The following table holds calculated values of the maximum atomic spin moment and density of states near the Fermi level for 10 point defects in crystals that contain vanadium. The calculations were done with PBEsol in the unnamed plane-wave code.

```
crystal   crystal structure                                     defect  max. spin moment of an atom (μB)  DOS within 0.4 eV of the Fermi level (states/eV per atom)
VPbO3                  P4mm  O vacancy (2-fold site), cell of 29 atoms                             0.739                                                      0.408
Nb4VSe8            P6_3/mmc                  P-doped, cell of 26 atoms                             1.519                                                      0.438
TiV3O8                 P2/m                                   16.7% Sc                             0.826                                                      0.351
V2MnFe               P4/mmm               Mn vacancy, cell of 31 atoms                             0.698                                                      0.905
Mg2VO4               spinel                 Cu-doped, cell of 28 atoms                             0.729                                                      0.342
VAlCo2              Heusler               Co vacancy, cell of 31 atoms                             0.971                                                      0.747
VO2                  rutile                                    6.25% F                             0.930                                                      0.500
V2AuPdS4              P-3m1                 Sn-doped, cell of 32 atoms                             0.422                                                      0.441
TaVO4                  Cmmm                                   6.25% Cl                             1.462                                                      0.398
VBrO                      –                              25% Cl, sheet                             1.755                                                      0.641
```

No clear relation between the maximum atomic spin moment and the density of states near the Fermi level can be seen in this table. A mean density of states near the Fermi level of 0.440 states/eV per atom is found for the 6 crystals that contain oxygen, compared with 0.633 states/eV per atom for the rest. Of all crystals listed, the Mn vacancy in V2MnFe has the highest density of states near the Fermi level, at 0.905 states/eV per atom, and Cu-doped Mg2VO4 the lowest, at 0.342 states/eV per atom.